Calculated density and mean nearest-neighbour distance across crystals of four elements

Using SevenNet-l3i5 in SevenNet 0.13.0, we calculated the density and mean nearest-neighbour distance of 9 crystals of four elements, and the results are listed below. The column for mean atomic mass is taken from the formula of each crystal, not from the calculations.

```
crystal,structure,density (g/cm³),mean nearest-neighbour distance (Å),mean atomic mass (u)
TiAlCuPt,P4mm,9.395,2.65,83
MnFe3CoNi3,P-4m2,8.636,2.46,57
VTl2CS,P-6m2,8.763,2.41,101
Sr2MnFeO6,Fm-3m,5.279,2.11,38
NdYTa2O8,P2,7.624,2.00,60
ScAlBi2O6,C2/m,7.573,2.00,59
Y2TaNbO8,C2,6.309,1.98,48
ScAl2InN4,P3m1,4.329,1.97,34
Hf2WMoO10,Cm,6.609,1.92,57
```

There is a general tendency for the density to be higher in crystals whose mean nearest-neighbour distance is larger. Exceptions exist. Take Sr2MnFeO6: its mean nearest-neighbour distance, 2.11 Å, is larger than that of Hf2WMoO10, 1.92 Å. Yet its density, 5.279 g/cm³, is lower than that of Hf2WMoO10, 6.609 g/cm³. The largest mean nearest-neighbour distance in the table belongs to TiAlCuPt (2.65 Å). The smallest mean nearest-neighbour distance belongs to Hf2WMoO10 (1.92 Å).